Calculated elastic constant C12, elastic constant C13, formation energy and elastic constant C33 of crystals of space group P4/nmm

Each of the 11 crystals of space group P4/nmm in the table was calculated with PBE in VASP, and the rows give the resulting elastic constant C12, elastic constant C13, formation energy and elastic constant C33.

| crystal | C12 (GPa) | C13 (GPa) | formation energy (eV/atom) | C33 (GPa) |
|---|---|---|---|---|
| NaLiTe | 6.0 | 15.2 | -1.00 | 39.9 |
| LiBeAs | 6.5 | 21.4 | -0.49 | 94.9 |
| KMgSb | 7.4 | 12.9 | -0.59 | 33.6 |
| NaLaSO | 30.0 | 32.9 | -2.32 | 88.4 |
| ZnHgSb | 35.3 | 10.7 | 0.05 | 22.9 |
| SrCoAgAs2 | 49.1 | 54.9 | -0.56 | 130.0 |
| NbAsO5 | 54.4 | 47.8 | -1.93 | 69.2 |
| ZrSiO | 97.4 | 83.3 | -1.80 | 403.4 |
| WMoSi4 | 115.7 | 88.8 | -0.42 | 506.0 |
| SrGeN2 | 159.4 | 54.3 | -0.36 | 186.0 |
| ZrIrP2 | 194.6 | 97.0 | -0.80 | 253.9 |

The formation energy and the elastic constant C12 show no clear relation in this table.